## The volume per atom, formation energy and band gap of crystals of space group Fm-3m that contain chlorine

Here we compare 11 crystals of space group Fm-3m that contain chlorine by their volume per atom, formation energy and band gap. The values are not measured but calculated, with PBEsol in GPAW.

| crystal | volume per atom (Å³) | formation energy (eV/atom) | band gap (eV) |
|---|---|---|---|
| Li6MgCl8 | 17.712 | -1.90 | 6.003 |
| CaLi6Cl8 | 18.548 | -1.97 | 5.941 |
| K2GaAgCl6 | 24.927 | -1.37 | 0.613 |
| K2ReCl6 | 25.732 | -1.34 | 0.737 |
| K2CuPbCl6 | 26.721 | -1.31 | 0.000 |
| ZrNbCl6 | 28.952 | -1.43 | 0.000 |
| Cs2TiCl6 | 29.112 | -1.94 | 2.237 |
| Cs2AgSbCl6 | 29.457 | -1.36 | 1.097 |
| Cs2AlInCl6 | 29.664 | -1.67 | 2.580 |
| Cs2GaTlCl6 | 30.486 | -1.54 | 2.099 |
| CsK2GaCl6 | 33.060 | -1.61 | 3.704 |

Knowing the formation energy of a crystal in this table tells us little about its volume per atom. Looking down the column for volume per atom, we find the largest value for CsK2GaCl6 (33.060 Å³) and the smallest for Li6MgCl8 (17.712 Å³). If we separate the 5 crystals that contain caesium from the rest, we find a mean volume per atom of 30.356 Å³ for them and of 23.765 Å³ for the others.